# Crystals that contain antimony: band gap and volume per atom

The table below lists the band gap and volume per atom of 14 crystals that contain antimony, all calculated with r2SCAN in the unnamed code.

```
crystal,structure,band gap (eV),volume per atom (Å³)
In2SbAs,I-42m,0.0,31.73
Al2In3Sb4As,Imm2,0.6,31.32
BaPtSb,P-6m2,0.0,29.84
AlGaInBSb4,Cm,0.0,27.64
Al5InSbAs3P2,P1,1.7,23.87
Al6SbAs3P2,Cm,1.8,23.04
Al6SbAsP4,Cm,1.5,22.22
LiMgSb,P4/nmm,0.0,21.53
Ag5SbS4,Cmc2_1,1.0,21.25
HfTiSbP,P-3m1,0.0,19.29
AlGaSbN,P222_1,0.0,18.31
Y2BiSb3Br2O8,I4mm,1.2,16.61
SrSbO3,cubic perovskite,0.0,14.56
La2RuSbO6,Fm-3m,0.0,13.30
```

The volume per atom ranges from 13.30 Å³ for La2RuSbO6 up to 31.73 Å³ for In2SbAs. The volume per atom does not follow the band gap in any recognisable pattern across this set.